## Results for sheets that contain tellurium: minimum direct gap, electron affinity and ionisation energy

The table lists the minimum direct gap, electron affinity and ionisation energy of 7 sheets that contain tellurium, as calculated with r2SCAN in VASP. All structures had previously been relaxed using r2SCAN+rVV10.

\begin{tabular}{lrrrr}
\hline
crystal & form & minimum direct gap (eV) & electron affinity (eV) & ionisation energy (eV) \\
\hline
Sb4Te3Se3 & 2 layers & 0.419 & 4.7 & 5.0 \\
SnSb2Te4 & 2 layers & 0.564 & 4.2 & 4.7 \\
SnBiSbTe4 & 2 layers & 0.627 & 4.3 & 4.9 \\
PbSb2Te4 & 2 layers & 0.642 & 4.2 & 4.9 \\
SnTe & single layer & 0.964 & 3.2 & 4.2 \\
GeBi2Te4 & 2 layers & 0.967 & 4.2 & 5.1 \\
WTe2 & single layer & 1.162 & 3.7 & 4.8 \\
\hline
\end{tabular}

In general, the electron affinity is smaller where the minimum direct gap is larger. Not all crystals follow this pattern. For SnBiSbTe4, the minimum direct gap is 0.627 eV and thus larger than the 0.564 eV of SnSb2Te4, while the electron affinity of SnBiSbTe4 (4.3 eV) is larger than that of SnSb2Te4 (4.2 eV). The 4 crystals that contain antimony have a mean minimum direct gap of 0.563 eV, against 1.031 eV for the remaining crystals. The crystals SnTe and GeBi2Te4 have nearly the same minimum direct gap (0.964 eV and 0.967 eV) but clearly different values of electron affinity (3.2 eV and 4.2 eV). The minimum direct gap ranges from 0.419 eV for Sb4Te3Se3 to 1.162 eV for WTe2.